### Calculated effective hole mass, band gap and effective electron mass for crystals that contain selenium

For 12 crystals that contain selenium, the effective hole mass, band gap and effective electron mass were calculated with rSCAN, using VASP. The results are given in the following table. The structures used were those relaxed previously with r2SCAN, a separate method.

```
crystal       structure  hole mass (mₑ)  band gap (eV)  electron mass (mₑ)
Al2GaAg3Se6          C2            0.33            0.9               0.133
ZnCd3HgTe4Se       C222            0.16            0.7               0.064
Zn5HgSe6             Pm            0.27            1.1               0.100
ZnBeCd3Te4Se       C222            0.25            1.4               0.126
CdPbSe2          P6_3mc            1.26            1.4               0.287
In2CdSeS3            P1            0.47            1.8               0.195
BeCd4Te3Se2          Cm            0.28            1.0               0.113
Zn3TeSeS           Imm2            0.29            1.6               0.141
TaNbSe5            Pmm2            0.85            0.8               0.929
AlGaIn6Se8         Amm2            0.44            0.6               0.434
Mg5Hg3SeS7         P3m1            0.47            0.9               0.195
AlGa2Ag3Se6          C2            0.24            0.6               0.100
```

The largest effective hole mass in the table is that of CdPbSe2, at 1.26 mₑ, and the smallest is that of ZnCd3HgTe4Se, at 0.16 mₑ. The data show that a larger effective hole mass is usually found alongside a larger effective electron mass.

One departure from this concerns AlGaIn6Se8 and In2CdSeS3. Although the effective electron mass of AlGaIn6Se8 is larger, at 0.434 mₑ against 0.195 mₑ, its effective hole mass is smaller, at 0.44 mₑ against 0.47 mₑ. A mean effective hole mass of 0.24 mₑ is found for the 4 crystals that contain zinc, and one of 0.54 mₑ for the others.